The table below lists 18 films that contain indium with their minimum direct gap and ionisation energy, all calculated with r2SCAN in the unnamed code.

| crystal | crystal structure | film | minimum direct gap (eV) | ionisation energy (eV) |
|---|---|---|---|---|
| GaInF6(11-20) | R-3 | 5.2 Å | 4.7 | 10.2 |
| Li2ScInO4(100) | I-4m2 | 8.5 Å | 3.5 | 5.4 |
| ScInO3(10-11) | R-3 | 13.2 Å | 3.0 | 6.3 |
| ZnAlInO4(11-20) | R3m | 6.6 Å | 2.4 | 6.4 |
| ScInS2(11-20) | P6_3/mmc | 3.7 Å | 2.4 | 5.8 |
| GaInAsN(11-20) | R3m | 3.8 Å | 2.2 | 5.6 |
| AlInP2(11-20) | P3m1 | 18.0 Å | 2.0 | 5.5 |
| InGaZnO4(11-20) | R3m | 4.9 Å | 1.6 | 5.9 |
| InTlS2(100) | I4/mcm | 11.6 Å | 1.4 | 6.1 |
| Al2Ga3InSb6(10-10) | P31m | 13.1 Å | 1.2 | 5.0 |
| GaInO3(001) | C2/m | 17.7 Å | 1.2 | 6.7 |
| InAs(110) | zinc blende | 6.5 Å | 1.2 | 5.1 |
| In3AsP2(11-20) | P3m1 | 6.4 Å | 1.1 | 5.3 |
| GaInAg2Se4(100) | I-4 | 6.0 Å | 1.1 | 5.8 |
| GaIn2As3(11-20) | P3m1 | 10.7 Å | 1.1 | 5.1 |
| AlInCu2O4(11-20) | P-3m1 | 6.2 Å | 0.7 | 4.7 |
| InCuO2(11-20) | R-3m | 9.9 Å | 0.5 | 4.5 |
| InN(10-10) | wurtzite | 12.4 Å | 0.4 | 5.2 |

Crystals with a higher ionisation energy mostly have a larger minimum direct gap as well, although this is a tendency rather than a strict rule. An exception appears with GaInO3(001) and Li2ScInO4(100). The minimum direct gap of GaInO3(001) is smaller (1.2 eV, against 3.5 eV for Li2ScInO4(100)), even though GaInO3(001) has the higher ionisation energy (6.7 eV, against 5.4 eV). Li2ScInO4(100) and In3AsP2(11-20) have nearly the same ionisation energy (5.4 eV and 5.3 eV), yet their values of minimum direct gap differ clearly: 3.5 eV against 1.1 eV.